### Calculated bulk modulus, transverse speed of sound and longitudinal speed of sound for crystals that contain ruthenium

This entry records bulk modulus, transverse speed of sound and longitudinal speed of sound for 15 crystals that contain ruthenium. None of the values are measured: each comes from a MACE-MPA-0 calculation in MACE 0.3.16.

```
crystal              bulk modulus (GPa)  transverse speed of sound (km/s)  longitudinal speed of sound (km/s)
CoRu (P2/m)                      246.02                               3.7                                 6.4
Co3Ru (Cmmm)                     211.82                               3.5                                 6.2
CoCuRu (I4mm)                    184.23                               2.9                                 5.4
Al3Rh2Ru (P-3m1)                 209.82                               4.0                                 6.9
ScRuBi2O6 (R3)                    96.14                               2.2                                 4.3
Al2CuRu (Cmme)                   161.82                               3.0                                 6.0
Ca2RuH6 (Fm-3m)                   53.66                               3.5                                 5.7
Ru5Si3Ge2 (P2/m)                 291.33                               3.3                                 6.8
TaNbRu3W (P4mm)                  204.55                               2.3                                 4.7
Ta4Ru2N3 (C2/m)                  235.24                               2.5                                 5.0
Ca3Ru2O7 (I4/mmm)                152.08                               3.1                                 6.7
AgRu3 (Cmmm)                     235.77                               3.0                                 5.7
Ru8Si7Ge (Cm)                    197.97                               3.7                                 6.6
BaSrZrRuO6 (Pmmm)                157.76                               3.3                                 6.4
CoNi2Ru2Si10 (Imm2)              168.83                               2.4                                 6.3
```

Of the crystals listed, Al3Rh2Ru has the highest longitudinal speed of sound, at 6.9 km/s, whilst ScRuBi2O6 has the lowest, at 4.3 km/s. On the whole, crystals with a higher transverse speed of sound also have a higher longitudinal speed of sound. The tendency is not without exceptions. Compare CoRu and Ru5Si3Ge2. Although CoRu has the higher transverse speed of sound (3.7 km/s, with 3.3 km/s for Ru5Si3Ge2), its longitudinal speed of sound is lower, at 6.4 km/s against 6.8 km/s. Likewise for Co3Ru and Ca3Ru2O7, where Co3Ru has the higher transverse speed of sound of the two at 3.5 km/s (against 3.1 km/s for Ca3Ru2O7) but a longitudinal speed of sound of 6.2 km/s, which is lower than the 6.7 km/s found for Ca3Ru2O7. Of the crystals listed, 3 contain silicon. Their mean longitudinal speed of sound is 6.6 km/s, whilst the others come to 5.8 km/s.